Transverse speed of sound and maximum zone-centre phonon frequency without LO shift of crystals that contain silver

I ran PET-OMat-S calculations in UPET 0.3.1 on 8 crystals that contain silver to get their transverse speed of sound and maximum zone-centre phonon frequency without LO shift. The table gives the results.

\begin{tabular}{lrrr}
\hline
crystal & structure & transverse speed of sound (km/s) & max. phonon at Γ, no LO shift (cm⁻¹) \\
\hline
NiAgPdSn & Amm2 & 1.510 & 205 \\
Ni3Ag3Sn2 & Pmm2 & 1.618 & 201 \\
InNiAgPd & P3m1 & 1.643 & 227 \\
AgPt7 & Fm-3m & 1.691 & 205 \\
NiAg3 & Cmmm & 1.822 & 210 \\
Mg2CoAg & P4/mmm & 2.484 & 309 \\
Ti2AlAg & I4/mmm & 2.542 & 302 \\
TiAgIr2 & P4/mmm & 2.653 & 212 \\
\hline
\end{tabular}

The highest maximum zone-centre phonon frequency without LO shift here belongs to Mg2CoAg, at 309 cm⁻¹. At the other end is Ni3Ag3Sn2, with 201 cm⁻¹. Crystals with a higher transverse speed of sound mostly have a higher maximum zone-centre phonon frequency without LO shift as well, though not without exceptions. An exception I find is NiAg3, whose transverse speed of sound (1.822 km/s) is higher than that of InNiAgPd (1.643 km/s) while its maximum zone-centre phonon frequency without LO shift (210 cm⁻¹) is lower than that of InNiAgPd (227 cm⁻¹). The 4 crystals that contain nickel have a mean maximum zone-centre phonon frequency without LO shift of 211 cm⁻¹, the others one of 257 cm⁻¹.